We calculated the transverse speed of sound, minimum optical phonon frequency and volume per atom of 11 crystals that contain nickel with MACE-MPA-0, using MACE 0.3.16, and the results are given below. The mean atomic mass was derived from the formula rather than computed.

```
crystal       structure  mean atomic mass (u)  transverse speed of sound (km/s)  min. optical phonon at Γ (cm⁻¹)  volume per atom (Å³)
Co2NiIr            P3m1                  92.2                              2.92                             92.2                  12.1
Fe3Ni2Pt           Cmmm                  80.0                              2.64                            120.7                  12.3
ScNiSb     half-Heusler                  75.1                              3.18                            197.7                  19.0
NiAs2          fluorite                  69.5                              1.75                            129.9                  17.1
Co3Ni2Pd           P3m1                  66.8                              3.23                             73.0                  11.8
TiAlNiRu           P4mm                  58.7                              3.41                            150.5                  13.5
Ni3PdSi4             R3                  49.4                              2.74                            110.7                  11.9
Ni5Si3             Cmmm                  47.2                              3.18                            -35.9                  11.0
La2NiSiO6        P4/mmm                  46.1                              4.00                           -170.5                  11.4
Al6Ni5Cu           Cmmm                  43.2                              3.30                             83.5                  12.1
Mg2Ni            I4/mcm                  35.8                              2.78                             50.9                  17.4
```

Crystals with a larger volume per atom mostly had a higher minimum optical phonon frequency as well. This did not hold for Mg2Ni and Ni3PdSi4. Mg2Ni had a larger volume per atom (17.4 Å³, against 11.9 Å³ for Ni3PdSi4), and yet its minimum optical phonon frequency was lower: 50.9 cm⁻¹ against 110.7 cm⁻¹.

At the top of the range in minimum optical phonon frequency stood ScNiSb with 197.7 cm⁻¹, and at the bottom La2NiSiO6 with -170.5 cm⁻¹. For the crystals that contain silicon, 3 in all, the mean minimum optical phonon frequency came to -31.9 cm⁻¹. The others averaged 112.3 cm⁻¹. Any negative value in the table of phonon frequencies represented an imaginary frequency and showed that the structure was unstable in this form.